Calculated lattice parameter a, density and elastic constant C33 of crystals of space group I-4m2 that contain phosphorus

This section reports lattice parameter a, density and elastic constant C33 of 6 crystals of space group I-4m2 that contain phosphorus, computed with PBE in CP2K 2026.2. Mean atomic masses in the table are derived from the formulae, not from the calculations. With PBE, calculated volumes are typically slightly too large, and the densities correspondingly slightly too low.

\begin{tabular}{lrrrr}
\hline
crystal & a (Å) & density (g/cm³) & C33 (GPa) & mean atomic mass (u) \\
\hline
AlB2P3 & 3.3978 & 2.7 & 262.7 & 24 \\
AlB2AsP2 & 3.4697 & 3.3 & 239.2 & 31 \\
Al3AsP2 & 3.9500 & 2.8 & 117.8 & 36 \\
AlGa2AsP2 & 3.9600 & 3.8 & 108.0 & 51 \\
AlIn2AsP2 & 4.1575 & 4.3 & 90.3 & 66 \\
In3SbP2 & 4.4122 & 4.9 & 71.7 & 88 \\
\hline
\end{tabular}

In this table the elastic constant C33 is highest for AlB2P3 and lowest for In3SbP2, with values of 262.7 GPa and 71.7 GPa. Sorted by elastic constant C33, the crystals fall in exactly the reverse order of that by mean atomic mass, without exception.